# Distance to the site's neighbours, density of states near the Fermi level and maximum atomic spin moment of iron-doped crystals

The distance to the site's neighbours, density of states near the Fermi level and maximum atomic spin moment of 10 iron-doped crystals were calculated with PBE. The program was VASP. The results are in the table.

| crystal | crystal structure | defect | mean distance to neighbours (Å) | DOS within 0.4 eV of the Fermi level (states/eV per atom) | max. spin moment of an atom (μB) |
|---|---|---|---|---|---|
| Li9Al4 | C2/m | Fe-doped, cell of 26 atoms | 2.9209 | 0.4 | 2.660 |
| Ti3Ir | Pm-3n | Fe-doped, cell of 32 atoms | 2.7701 | 1.4 | 0.285 |
| Ir | fcc | Fe-doped, cell of 27 atoms | 2.7113 | 1.0 | 2.388 |
| Cu2Pt | P-3m1 | Fe-doped, cell of 27 atoms | 2.6608 | 0.4 | 2.839 |
| Ni | fcc | Fe-doped, cell of 27 atoms | 2.4826 | 1.4 | 2.824 |
| Cr | bcc | Fe-doped, cell of 32 atoms | 2.4767 | 0.8 | 1.614 |
| MnGa4 | Im-3m | Fe-doped, cell of 30 atoms | 2.4241 | 0.4 | 1.385 |
| NiMoSi | half-Heusler | Fe-doped, cell of 24 atoms | 2.3944 | 1.2 | 0.672 |
| CoNiO2 | R-3m | Fe-doped, cell of 28 atoms | 2.0878 | 0.7 | 3.672 |
| TiCrO4 | Cmmm | Fe-doped, cell of 24 atoms | 1.9114 | 0.4 | 2.080 |

The distance to the site's neighbours ranges from 1.9114 Å for Fe-doped TiCrO4 to 2.9209 Å for Fe-doped Li9Al4. There is no clear connection between the distance to the site's neighbours and the density of states near the Fermi level in these data. Fe-doped MnGa4 and Fe-doped NiMoSi are almost alike in distance to the site's neighbours, with 2.4241 Å and 2.3944 Å. In density of states near the Fermi level they are clearly apart, with 0.4 states/eV per atom and 1.2 states/eV per atom.